**Crystals that contain tin: density, band gap and volume per atom**

The following table gathers 11 crystals that contain tin, together with their density, band gap and volume per atom as calculated at the PBE level in Quantum ESPRESSO 7.5. Keep in mind that the mean atomic mass needs no calculation at all: the formula alone determines it.

| crystal | density (g/cm³) | band gap (eV) | mean atomic mass (u) | volume per atom (Å³) |
|---|---|---|---|---|
| TiSiSn2O8 (Pm) | 5.6 | 1.543 | 36.8 | 10.9 |
| Zn2SiSnO6 (Cm) | 5.0 | 1.920 | 37.4 | 12.4 |
| Sr2TiSnO6 (P4/mcc) | 5.6 | 2.468 | 43.8 | 12.9 |
| Ca2SnS4 (Ama2) | 3.1 | 2.388 | 46.7 | 25.0 |
| Si3Sn (Cmcm) | 3.5 | 0.000 | 50.7 | 23.8 |
| HfGeSn2O8 (Cm) | 6.4 | 1.787 | 51.4 | 13.4 |
| Si2Sn (C2/m) | 3.9 | 0.257 | 58.3 | 25.0 |
| Si2Sn (I4/mmm) | 4.9 | 0.000 | 58.3 | 19.7 |
| Mn3Cu3Sn2 (P-6m2) | 8.4 | 0.000 | 74.1 | 14.7 |
| SnPb4SeS4 (I4mm) | 7.0 | 0.387 | 115.5 | 27.5 |
| AuPdSn8 (C222) | 8.2 | 0.000 | 125.3 | 25.5 |

- On the whole, the band gap falls as the mean atomic mass rises: where the mean atomic mass is higher, the band gap is usually smaller.
- Not every pair follows the trend. Compare SnPb4SeS4 and Si3Sn: the mean atomic mass is 115.5 u for SnPb4SeS4 and 50.7 u for Si3Sn, while the band gap is 0.387 eV and 0.000 eV, so here the band gap is larger for the crystal whose mean atomic mass is higher.
- In mean atomic mass, Si3Sn and HfGeSn2O8 hardly differ (50.7 u against 51.4 u). In band gap, however, they do: 0.000 eV for Si3Sn, 1.787 eV for HfGeSn2O8.